Tabulated minimum direct gap, ionisation energy and electron affinity of films with (11-20) faces

For 11 films with (11-20) faces, the minimum direct gap, ionisation energy and electron affinity were calculated with r2SCAN in the unnamed code. The values are collected in the following table. Before these calculations, all structures were relaxed with PBE.

| crystal | crystal structure | film | minimum direct gap (eV) | ionisation energy (eV) | electron affinity (eV) |
|---|---|---|---|---|---|
| MgZn3Se2S2(11-20) | P3m1 | 4.0 Å | 3.3 | 6.4 | 3.07 |
| LiGaTe2(11-20) | R3m | 15.4 Å | 0.7 | 5.4 | 4.63 |
| AlBAs2(11-20) | R3m | 16.7 Å | 1.0 | 4.9 | 4.36 |
| MgTiO3(11-20) | R-3 | 10.2 Å | 3.3 | 7.2 | 3.89 |
| CdHgTeSe(11-20) | P3m1 | 6.8 Å | 1.7 | 5.7 | 4.01 |
| AuGe2SbTe5(11-20) | P3m1 | 8.6 Å | 0.5 | 4.8 | 4.37 |
| LiNbO3(11-20) | R3c | 7.8 Å | 3.4 | 7.5 | 4.08 |
| KBrO3(11-20) | R3m | 18.1 Å | 4.5 | 6.6 | 2.14 |
| Ga2SbAs(11-20) | R3m | 4.2 Å | 1.8 | 5.3 | 3.81 |
| ZnCdTeSe(11-20) | R3m | 10.9 Å | 1.7 | 5.7 | 4.00 |
| GaInN2(11-20) | R3m | 5.1 Å | 0.9 | 5.3 | 4.52 |

A crystal with a higher ionisation energy usually also has a larger minimum direct gap, with some exceptions. One counterexample is LiGaTe2(11-20), whose ionisation energy of 5.4 eV is higher than that of AlBAs2(11-20) (4.9 eV). Its minimum direct gap of 0.7 eV is nevertheless smaller than the 1.0 eV found for AlBAs2(11-20). The minimum direct gap ranges from 0.5 eV for AuGe2SbTe5(11-20) to 4.5 eV for KBrO3(11-20). The 3 crystals that contain oxygen have a mean minimum direct gap of 3.7 eV, while the others average 1.4 eV.